# Mean nearest-neighbour distance and density of states near the Fermi level of crystals of three elements

Calculations with PBEsol, carried out in VASP, yielded the mean nearest-neighbour distance and density of states near the Fermi level of the 8 crystals of three elements shown in the table. Unlike the other columns, the mean atomic mass is derived directly from the formula rather than calculated.

```
crystal                mean atomic mass (u)  mean nearest-neighbour distance (Å)  DOS within 0.2 eV of the Fermi level (states/eV per atom)
MnCoNi2 (C2/m)                         57.8                               2.4342                                                       1.29
Ti4Ni3Ir (P4/mmm)                      70.0                               2.5802                                                       1.27
Co3Ni3Pt (R3m)                         78.3                               2.4532                                                       1.27
TiMo2N (P6_3/mmc)                      63.4                               2.2820                                                       0.68
LaInAu (P-62m)                        150.2                               2.9833                                                       0.48
InCuAu (half-Heusler)                 125.1                               2.6722                                                       0.39
Ag2AuSn2 (Aea2)                       130.0                               2.7625                                                       0.30
ZrTa3C4 (C2/m)                         85.3                               2.2253                                                       0.30
```

With 2.9833 Å, the mean nearest-neighbour distance of LaInAu is the largest in the table. That of ZrTa3C4, 2.2253 Å, is the smallest. A general tendency is observed for the mean atomic mass and the mean nearest-neighbour distance to rise together. An exception is formed by ZrTa3C4 and MnCoNi2: ZrTa3C4 has the higher mean atomic mass (85.3 u against 57.8 u), yet its mean nearest-neighbour distance is smaller (2.2253 Å against 2.4342 Å).